### Surface energy, work function and density of states near the Fermi level of films with (100) faces that contain silicon, calculated values

Using GPAW 26.7.0 with PBE, the surface energy, work function and density of states near the Fermi level were calculated for 18 films with (100) faces that contain silicon, and the results are collected below.

| crystal | crystal structure | film | surface energy (J/m²) | work function (eV) | DOS within 0.2 eV of the Fermi level (states/eV per atom) |
|---|---|---|---|---|---|
| Si2Ge3Pb(100) | I-4m2 | 6.2 Å | 0.68 | 4.3 | 0.42 |
| NiPtSiGe(100) | Pmn2_1 | 3.5 Å | 1.07 | 4.8 | 0.65 |
| LaPt2SiGe(100) | P4/nmm | 8.7 Å | 1.09 | 4.0 | 0.37 |
| NiPdRuSi6(100) | I4mm | 3.9 Å | 1.12 | 4.4 | 0.54 |
| TaNiSi2(100) | Pmn2_1 | 8.2 Å | 1.15 | 4.4 | 0.44 |
| LaRuSi3(100) | I4mm | 8.5 Å | 1.25 | 4.0 | 0.46 |
| CoNiSi4(100) | C2/m | 12.4 Å | 1.30 | 4.9 | 0.27 |
| CaNi2Si2(100) | I4/mmm | 6.0 Å | 1.35 | 3.9 | 0.55 |
| CoNi2Si6(100) | Immm | 3.8 Å | 1.38 | 4.6 | 0.35 |
| ZrTiSi3Ge(100) | C2 | 8.7 Å | 1.48 | 4.0 | 0.47 |
| Ni2SiGe(100) | Pmn2_1 | 6.8 Å | 1.60 | 4.6 | 0.45 |
| Re2SiGe(100) | P2_1 | 9.7 Å | 1.85 | 4.5 | 0.70 |
| TiNbSi2(100) | Immm | 7.2 Å | 1.89 | 4.0 | 0.69 |
| HfTiSi2(100) | Pmn2_1 | 3.7 Å | 1.90 | 4.1 | 0.72 |
| VWSi4(100) | C2/m | 3.9 Å | 2.21 | 4.4 | 1.20 |
| WSiGe(100) | I4mm | 6.6 Å | 2.27 | 4.8 | 0.76 |
| VReSi4(100) | C2/m | 7.7 Å | 2.28 | 4.5 | 0.69 |
| HfCoNiSi2(100) | I-4m2 | 7.5 Å | 2.30 | 4.4 | 0.77 |

A higher surface energy is, for the most part, accompanied by a higher density of states near the Fermi level. The tendency does not hold for CoNi2Si6(100) compared with NiPtSiGe(100). Although the surface energy of CoNi2Si6(100) is higher, 1.38 J/m² as opposed to 1.07 J/m², its density of states near the Fermi level of 0.35 states/eV per atom is lower than the 0.65 states/eV per atom of NiPtSiGe(100).